### Calculated lattice parameter c and maximum atomic spin moment for crystals of space group Pnma

This entry holds the lattice parameter c and maximum atomic spin moment of 11 crystals of space group Pnma, as calculated with r2SCAN in the unnamed plane-wave code.

| crystal | c (Å) | max. spin moment of an atom (μB) |
|---|---|---|
| Ni2GeO4F2 | 4.8669 | 0.891 |
| VO2 | 4.8081 | 0.921 |
| CaRuO3 | 5.3414 | 1.135 |
| FeP | 5.7426 | 1.174 |
| V2GeO4F2 | 4.9523 | 1.522 |
| Cr2GeO4F2 | 4.8525 | 2.389 |
| CrHO2 | 4.4459 | 2.431 |
| LiFeAsO4 | 4.8565 | 3.411 |
| NaMnPO4 | 4.9780 | 4.185 |
| LiMnAsO4 | 4.9100 | 4.202 |
| GdScO3 | 5.4791 | 6.917 |

In this table I see no clear relation between lattice parameter c and maximum atomic spin moment. The largest maximum atomic spin moment in the table belongs to GdScO3 (6.917 μB), the smallest to Ni2GeO4F2 (0.891 μB). Ni2GeO4F2 and LiMnAsO4 have nearly the same lattice parameter c (4.8669 Å and 4.9100 Å), but their maximum atomic spin moments differ clearly, 0.891 μB against 4.202 μB.